This log entry collects the Fermi velocity and density of states near the Fermi level of 9 crystals that contain gallium, calculated at the PW91 level in GPAW 26.7.0. Before these calculations, all crystal structures had been relaxed with PBEsol. For reference, the mean atomic mass is read off the formula rather than calculated.

```
crystal,structure,mean Fermi velocity (×10⁵ m/s),mean atomic mass (u),DOS within 0.2 eV of the Fermi level (states/eV per atom)
GaMoAs,I4mm,3.58,80.20,0.217
GaInSbN,Pmm2,7.45,80.08,0.289
Ga2TeS,P4/mmm,9.33,74.78,0.320
AlGaSbN,R3m,5.48,58.12,0.413
Ga2TeS,R-3m,8.46,74.78,0.423
CaGa,Cmcm,5.27,54.90,0.466
GaAuSO,P3m1,2.44,78.69,0.480
Ga2CoCu,Heusler,5.79,65.48,0.513
GaSb,CsCl type,12.79,95.74,0.520
```

Plotted against each other, Fermi velocity and mean atomic mass scatter without a clear trend in this set. Among the 3 crystals that contain antimony, the mean Fermi velocity comes to 8.57 ×10⁵ m/s, while the others have a mean of 5.81 ×10⁵ m/s.